Crystals that contain nitrogen: density and mean nearest-neighbour distance

For 15 crystals that contain nitrogen, the density and mean nearest-neighbour distance were calculated with vdW-DF-cx in SIESTA 5.4.2 and collected in the table below. The column of mean atomic mass was derived from the chemical formula alone and was not calculated.

| crystal | structure | density (g/cm³) | mean atomic mass (u) | mean nearest-neighbour distance (Å) |
|---|---|---|---|---|
| CrMoN2 | Pmm2 | 8.101 | 44.0 | 2.083 |
| Ba6AsPN2 | Fm-3m | 5.213 | 95.8 | 2.893 |
| ZrHfTiN3 | Imm2 | 8.995 | 59.9 | 2.198 |
| TiMo3CN3 | P3m1 | 8.146 | 48.7 | 2.152 |
| NbNO | C2/m | 5.017 | 41.0 | 1.937 |
| ZrNbCN | P4/mmm | 7.506 | 52.5 | 2.247 |
| Sc5In2N7 | C2/m | 5.576 | 39.5 | 2.224 |
| Ga4SbN3 | P-43m | 5.915 | 55.3 | 2.129 |
| GaAlN2 | Cm | 4.654 | 31.2 | 1.915 |
| BN | zinc blende | 3.450 | 12.4 | 1.571 |
| Hf2N | Pnnm | 13.530 | 123.7 | 2.231 |
| NbN | WC type | 8.235 | 53.5 | 2.225 |
| ZrHf5N6 | P2/m | 12.727 | 89.0 | 2.250 |
| AlB2N3 | Fmm2 | 2.572 | 15.1 | 1.526 |
| MgSiN2 | I-42d | 3.075 | 20.1 | 1.855 |

In most pairs of crystals, the one with the higher mean atomic mass also had the larger mean nearest-neighbour distance. Not every pair followed it. ZrHfTiN3 had a higher mean atomic mass than ZrNbCN (59.9 u against 52.5 u), but a mean nearest-neighbour distance of 2.198 Å, which was smaller than the 2.247 Å of ZrNbCN. Ba6AsPN2 came out with the largest mean nearest-neighbour distance (2.893 Å), while AlB2N3 had the smallest (1.526 Å).